Here we give the electron affinity and ionisation energy of 10 films that contain nitrogen. The values come from PBEsol calculations in VASP 6.6.1. Before these calculations, all structures had been relaxed with PBE.

```
crystal,crystal structure,film,electron affinity (eV),ionisation energy (eV)
Ge2SnN4(010),P2_1/m,4.8 Å,5.9,6.0
InN(11-20),wurtzite,10.7 Å,5.1,5.4
ZnGeN2(010),Pna2_1,16.2 Å,4.5,6.0
Al3AsN2(100),Imm2,4.9 Å,4.2,5.1
AlBPN(11-20),P3m1,11.1 Å,3.5,5.0
YN(001),rock salt,14.7 Å,3.2,3.3
YScN2(110),–,"10 Å, Y at the surface",3.2,3.2
Sc2AlN3(10-10),P-3m1,10.8 Å,3.1,4.0
NbN(110),I4_1md,5.1 Å,3.0,3.1
ScAlN2(11-20),P3m1,10.0 Å,2.1,4.3
```

As a rule, the ionisation energy is higher where the electron affinity is larger. The rule does not always hold. Among the departures from this tendency is YScN2(110). Its electron affinity of 3.2 eV exceeds the 2.1 eV of ScAlN2(11-20), whereas its ionisation energy (3.2 eV) is lower than the 4.3 eV found for ScAlN2(11-20). Of the crystals here, 3 contain scandium. For them the mean ionisation energy is 3.8 eV, against 4.8 eV for the others.